Crystals that contain zirconium: mean nearest-neighbour distance, density and density of states near the Fermi level

Below are 13 crystals that contain zirconium. The mean nearest-neighbour distance, density and density of states near the Fermi level in the table come from AM05 calculations run in SIESTA 5.4.2. The mean atomic mass follows from the formula alone and was not computed.

| crystal | structure | mean nearest-neighbour distance (Å) | density (g/cm³) | mean atomic mass (u) | DOS within 0.2 eV of the Fermi level (states/eV per atom) |
|---|---|---|---|---|---|
| ZrHf3N4 | Pmmm | 2.2443 | 12.297 | 85 | 0.3 |
| ZrHfW2Si4 | Pm | 2.5269 | 10.132 | 94 | 0.6 |
| ZrHf | WC type | 3.1276 | 10.124 | 135 | 0.9 |
| ZrVW2Si4 | Pm | 2.5042 | 8.936 | 78 | 0.7 |
| ZrMoN2 | P4/mmm | 2.2125 | 8.231 | 54 | 0.6 |
| ZrHfSiC | P4/mmm | 2.4965 | 8.220 | 77 | 0.2 |
| Zr3Ag | Cu3Au type | 3.0784 | 7.679 | 95 | 1.3 |
| ZrC | rock salt | 2.3343 | 6.739 | 52 | 0.2 |
| ZrV2 | cubic Laves | 2.7199 | 6.664 | 64 | 1.9 |
| Zr2Ti3N5 | R-3m | 2.1580 | 6.356 | 40 | 0.4 |
| Zr2BC | R-3m | 2.3587 | 6.319 | 51 | 0.4 |
| Sr2ZrNbO6 | P4/mmm | 2.1953 | 5.550 | 46 | 0.2 |
| ZrTiVSi3 | Amm2 | 2.6089 | 5.027 | 46 | 0.5 |

There is a tendency for the mean nearest-neighbour distance to be larger where the density of states near the Fermi level is higher. ZrMoN2 has a higher density of states near the Fermi level than ZrHfSiC (0.6 states/eV per atom vs. 0.2 states/eV per atom), yet the mean nearest-neighbour distance of ZrMoN2 is smaller: 2.2125 Å vs. 2.4965 Å. The mean nearest-neighbour distance ranges from 2.1580 Å for Zr2Ti3N5 up to 3.1276 Å for ZrHf.